The table below lists the volume per atom and density of 9 crystals of space group Im-3m, which I calculated with PET-OMat-S in UPET. I took the mean atomic mass directly from the formula, as it did not come out of the calculations.

<table>
<tr><th>crystal</th><th>volume per atom (Å³)</th><th>mean atomic mass (u)</th><th>density (g/cm³)</th></tr>
<tr><td>Mo3Sb7</td><td>22.552</td><td>114.02</td><td>8.4</td></tr>
<tr><td>Al4Ni3Ru</td><td>12.444</td><td>48.13</td><td>6.4</td></tr>
<tr><td>Y3ScCu4</td><td>19.979</td><td>70.73</td><td>5.9</td></tr>
<tr><td>CrGa4</td><td>18.240</td><td>66.18</td><td>6.0</td></tr>
<tr><td>Al3Ni4Sn</td><td>12.989</td><td>54.30</td><td>6.9</td></tr>
<tr><td>ScCd3Ag4</td><td>19.844</td><td>101.71</td><td>8.5</td></tr>
<tr><td>Hf4Co7Ge6</td><td>14.179</td><td>91.90</td><td>10.8</td></tr>
<tr><td>Rb3NaMg4F12</td><td>13.643</td><td>30.23</td><td>3.7</td></tr>
<tr><td>Si3Bi</td><td>21.227</td><td>73.31</td><td>5.7</td></tr>
</table>

There was a general tendency for a higher mean atomic mass to go with a larger volume per atom. ScCd3Ag4 and Si3Bi did not fit this. The mean atomic mass of ScCd3Ag4 was higher (101.71 u against 73.31 u), but its volume per atom was smaller, 19.844 Å³ against 21.227 Å³. I found a further exception in Hf4Co7Ge6 compared with Y3ScCu4. The mean atomic mass of Hf4Co7Ge6 was higher (91.90 u vs. 70.73 u), but the volume per atom of Hf4Co7Ge6 was smaller (14.179 Å³ vs. 19.979 Å³). Mo3Sb7 had the largest volume per atom in the table (22.552 Å³), and Al4Ni3Ru had the smallest volume per atom (12.444 Å³).